For 8 films that contain oxygen, we calculated the mean nearest-neighbour distance and band gap with PBEsol, using the unnamed plane-wave code, and gathered the results in the table.

| crystal | crystal structure | film | mean nearest-neighbour distance (Å) | band gap (eV) |
|---|---|---|---|---|
| TiIrO4(100) | – | 10 Å, O at the surface | 1.919 | 0.00 |
| CsSeO4(001) | I4_1/amd | 10.9 Å | 1.894 | 0.00 |
| AgIO4(001) | I4_1/a | 11.7 Å | 1.904 | 0.00 |
| RuWO4(001) | P-42_1m | 11.3 Å | 1.881 | 0.16 |
| CoAs2O6(11-20) | P-31m | 7.2 Å | 1.817 | 0.20 |
| ZrHfO4(100) | Pmmn | 7.2 Å | 2.006 | 3.53 |
| Al2Ga2SiO8(001) | C2/m | 14.9 Å | 1.783 | 1.75 |
| NaCoO2(11-20) | R-3m | 7.2 Å | 1.970 | 0.00 |

Sorting the crystals by mean nearest-neighbour distance does not bring any clear order to their band gaps. No crystal in the table exceeds the mean nearest-neighbour distance of ZrHfO4(100), at 2.006 Å, and none falls below that of Al2Ga2SiO8(001), at 1.783 Å.